Crystals of space group Cm: bulk modulus and maximum zone-centre phonon frequency without LO shift

Here we have 15 crystals of space group Cm, and the table gives their bulk modulus and maximum zone-centre phonon frequency without LO shift as we calculate them with MACE-MPA-0 in MACE 0.3.16.

```
crystal       bulk modulus (GPa)  max. phonon at Γ, no LO shift (cm⁻¹)
Ba3Ti2SnO9                   108                                722.50
Zr2HfSi2GeN8                 133                                812.03
ScInSe3                       28                                254.94
Al2GaIn3N6                   135                                697.96
Ni3Cu5                       150                                249.22
TaNb2CoRu8                   257                                201.00
Hf2Ti2NbN5                   261                                553.65
Si3Ge6Sn                      71                                385.10
CoNiPd2                      177                                230.46
ScAl4InN6                    157                                742.23
Al5CoNi                      114                                383.13
In2Ni3Sb2                     88                                216.08
V5P4Br4                       27                                302.65
Al3InSe6                      52                                373.85
TiNb2MoC2                    217                                587.51
```

- Bulk modulus goes up and down with no clear relation to maximum zone-centre phonon frequency without LO shift in these crystals.
- Group the 4 crystals that contain nitrogen together, and their mean maximum zone-centre phonon frequency without LO shift comes to 701.47 cm⁻¹. The rest come to 355.13 cm⁻¹.
- Zr2HfSi2GeN8 has the highest maximum zone-centre phonon frequency without LO shift in the table, 812.03 cm⁻¹, and TaNb2CoRu8 has the lowest, 201.00 cm⁻¹.